## Crystals that contain manganese: calculated densities of states near the Fermi level

For 15 crystals that contain manganese, the table gives the densities of states near the Fermi level as we calculate them with PBE, using SIESTA 5.4.2. These calculations start from structures that we relax beforehand with LDA. Unlike the other columns, the mean atomic mass follows directly from the formula.

```
crystal     structure  mean atomic mass (u)  DOS within 0.2 eV of the Fermi level (states/eV per atom)
TaMnAlRu        F-43m                  91.0                                                       0.81
VMn         CsCl type                  52.9                                                       0.34
Mn2Co4GeSb       R-3m                  67.5                                                       0.30
Mn2CoRu          Pmmm                  67.5                                                       1.50
MnCrGa2       Heusler                  61.6                                                       0.59
TaMnAlPt        F-43m                 114.5                                                       0.73
Sr2TiMnSe6      Fm-3m                  75.2                                                       0.44
Mn3Co4           R-3m                  57.2                                                       1.55
Mn3Ir        P6_3/mmc                  89.3                                                       1.03
Mn6NiPtN2      P4/mmm                  61.1                                                       1.14
Mn2FeCo          Pmmm                  56.2                                                       1.19
MnNiP           P-62m                  48.2                                                       0.58
NbMnGe          P-62m                  73.5                                                       0.66
MnP              Pnma                  43.0                                                       1.02
Sr2TiMnS6       Fm-3m                  47.0                                                       0.36
```

The density of states near the Fermi level is highest for Mn3Co4, at 1.55 states/eV per atom, and lowest for Mn2Co4GeSb, at 0.30 states/eV per atom. We find no clear link between density of states near the Fermi level and mean atomic mass here. Mn3Ir and MnP have nearly the same density of states near the Fermi level (1.03 states/eV per atom and 1.02 states/eV per atom), but clearly different values of mean atomic mass: 89.3 u and 43.0 u. Averaged over the 4 crystals that contain cobalt, the density of states near the Fermi level is 1.14 states/eV per atom, against 0.70 states/eV per atom for the remaining crystals.